**Calculated minimum optical phonon frequency, density, mean nearest-neighbour distance and maximum zone-centre phonon frequency without LO shift for crystals of space group Imm2**

This memo covers 7 crystals of space group Imm2. For each one the table gives minimum optical phonon frequency, density, mean nearest-neighbour distance and maximum zone-centre phonon frequency without LO shift, as calculated with AM05 in SIESTA.

```
crystal     min. optical phonon at Γ (cm⁻¹)  density (g/cm³)  mean nearest-neighbour distance (Å)  max. phonon at Γ, no LO shift (cm⁻¹)
AlIn2SbN2                                65            5.877                                2.175                                668.57
AlIn2P3                                  69            4.040                                2.435                                423.47
AlIn2As3                                 56            4.998                                2.527                                343.19
AlIn2SbAs2                               47            5.046                                2.617                                331.29
Hg3SeS2                                  36            7.834                                2.555                                305.25
AlIn2Sb3                                 44            5.194                                2.729                                304.75
Ga2InSb3                                 47            5.515                                2.691                                217.44
```

AlIn2Sb3 comes out on top for mean nearest-neighbour distance with 2.729 Å, while AlIn2SbN2 sits at the bottom with 2.175 Å. In most cases a higher maximum zone-centre phonon frequency without LO shift goes along with a smaller mean nearest-neighbour distance. AlIn2SbAs2 and Hg3SeS2 are a case where it does not hold. AlIn2SbAs2 has 331.29 cm⁻¹ for maximum zone-centre phonon frequency without LO shift and Hg3SeS2 has 305.25 cm⁻¹, yet the mean nearest-neighbour distance of AlIn2SbAs2 is larger, at 2.617 Å against 2.555 Å. In AlIn2P3 2.435 Å, AlIn2As3 2.527 Å, AlIn2Sb3 2.729 Å, where only one element changes down a group, the mean nearest-neighbour distance increases step by step.